## A table of effective hole mass, minimum direct gap and effective electron mass for crystals that contain sulfur

We calculated the effective hole mass, minimum direct gap and effective electron mass of 9 crystals that contain sulfur with PBE, using SIESTA 5.4.2. The results are shown in the table below. The crystal structures used here were relaxed beforehand with a different method, PBEsol.

| crystal | structure | hole mass (mₑ) | minimum direct gap (eV) | electron mass (mₑ) |
|---|---|---|---|---|
| GaCdSbS4 | I-4 | 0.81 | 1.36 | 0.503 |
| KLuS2 | R-3m | 0.48 | 3.02 | 0.491 |
| ZnBe3Se2S2 | R3m | 0.44 | 3.11 | 0.363 |
| Be3HgSe2S2 | R3m | 0.39 | 0.56 | 0.217 |
| Zn3Cd2SeS4 | R3m | 0.37 | 1.58 | 0.150 |
| Zn5CdTe5S | P3m1 | 0.30 | 0.48 | 0.121 |
| ZnCdSeS | P3m1 | 0.34 | 0.76 | 0.114 |
| AlGa2InS6 | R3 | 0.62 | 1.21 | 0.109 |
| AlGaIn2S6 | P-6m2 | 1.01 | 0.40 | 0.093 |

The minimum direct gap spans a range from 0.40 eV for AlGaIn2S6 up to 3.11 eV for ZnBe3Se2S2. These are the smallest and largest values in the table. Comparing any two crystals in the table, the one with the larger minimum direct gap will usually have the larger effective electron mass too. This is a general pattern rather than a rule without exceptions. One exception is given by ZnBe3Se2S2 and GaCdSbS4, with values of minimum direct gap of 3.11 eV and 1.36 eV and values of effective electron mass of 0.363 mₑ and 0.503 mₑ. Here the crystal with the larger minimum direct gap, ZnBe3Se2S2, has the smaller effective electron mass.